Let's start with the table. It has 11 crystals of space group Fmmm, and the mean nearest-neighbour distance, formation energy, maximum atomic spin moment and density for each come from calculations with PBE in the unnamed plane-wave code. With PBE, volumes usually come out slightly larger than measured ones, which makes the densities slightly too low.

| crystal | mean nearest-neighbour distance (Å) | formation energy (eV/atom) | max. spin moment of an atom (μB) | density (g/cm³) |
|---|---|---|---|---|
| Co3NiAu2Sn2 | 2.703 | 0.0917 | 0.57 | 12.2 |
| Mn7FeNi8 | 2.511 | −0.0212 | 3.46 | 7.7 |
| FeNi8Pt7 | 2.608 | −0.1069 | 3.08 | 14.9 |
| FePd2Pt | 2.716 | −0.1329 | 3.21 | 13.1 |
| FeCo7Ni8 | 2.459 | −0.0119 | 2.76 | 8.9 |
| Fe3Ni2 | 2.442 | 0.0102 | 2.57 | 8.3 |
| CoNi3Au2Sn2 | 2.700 | −0.0361 | 0.73 | 12.1 |
| MnFe4Co6Ni5 | 2.473 | −0.0080 | 2.72 | 8.6 |
| Cd3FeO4 | 2.019 | −0.8833 | 2.11 | 6.3 |
| CdFe3O4 | 1.962 | −0.8782 | 3.00 | 5.7 |
| Fe2PdPt5 | 2.717 | −0.1629 | 3.16 | 16.7 |

Now compare mean nearest-neighbour distance with density: crystals with a larger mean nearest-neighbour distance mostly have a higher density too. Not every crystal fits, though. Co3NiAu2Sn2 has a mean nearest-neighbour distance of 2.703 Å against 2.608 Å for FeNi8Pt7, but its density, at 12.2 g/cm³, is lower than the 14.9 g/cm³ of FeNi8Pt7. So two crystals can match in mean nearest-neighbour distance and still differ in density: Co3NiAu2Sn2 and Fe2PdPt5 have 2.703 Å and 2.717 Å, but 12.2 g/cm³ and 16.7 g/cm³. For the density, the 3 crystals that contain platinum give a mean of 14.9 g/cm³, and all the others a mean of 8.7 g/cm³. The density spans from 5.7 g/cm³ for CdFe3O4 up to 16.7 g/cm³ for Fe2PdPt5.